# Calculated net spin moment per atom and formation energy of crystals of space group Pm that contain platinum

Calculations with PBEsol in Quantum ESPRESSO supplied the net spin moment per atom and formation energy shown below for 7 crystals of space group Pm that contain platinum. The mean atomic mass is not a calculated result but follows directly from the formula.

```json
[
  {"crystal": "CoPtRu6Si8", "net moment per atom (μB)": 0.0, "formation energy (eV/atom)": -0.6355, "mean atomic mass (u)": 68},
  {"crystal": "CoPt5Si2Ge", "net moment per atom (μB)": 0.1, "formation energy (eV/atom)": -0.5388, "mean atomic mass (u)": 129},
  {"crystal": "MnAl5Co2NiPt", "net moment per atom (μB)": 0.1, "formation energy (eV/atom)": -0.5921, "mean atomic mass (u)": 56},
  {"crystal": "Fe2Ni4PdPt", "net moment per atom (μB)": 1.2, "formation energy (eV/atom)": -0.1016, "mean atomic mass (u)": 81},
  {"crystal": "Fe5Ni4Pt3", "net moment per atom (μB)": 1.4, "formation energy (eV/atom)": -0.1282, "mean atomic mass (u)": 92},
  {"crystal": "MnFe3NiPt", "net moment per atom (μB)": 1.6, "formation energy (eV/atom)": 0.0345, "mean atomic mass (u)": 79},
  {"crystal": "Mn5Ni4Pt3", "net moment per atom (μB)": 1.6, "formation energy (eV/atom)": -0.0760, "mean atomic mass (u)": 91}
]
```

A higher formation energy generally goes with a larger net spin moment per atom in this table, with some exceptions. Compared with Fe5Ni4Pt3, Fe2Ni4PdPt has the higher formation energy (-0.1016 eV/atom against -0.1282 eV/atom) and yet the smaller net spin moment per atom (1.2 μB against 1.4 μB).

Such calculations leave open whether each of these crystals can be made, and some of them exist only on paper.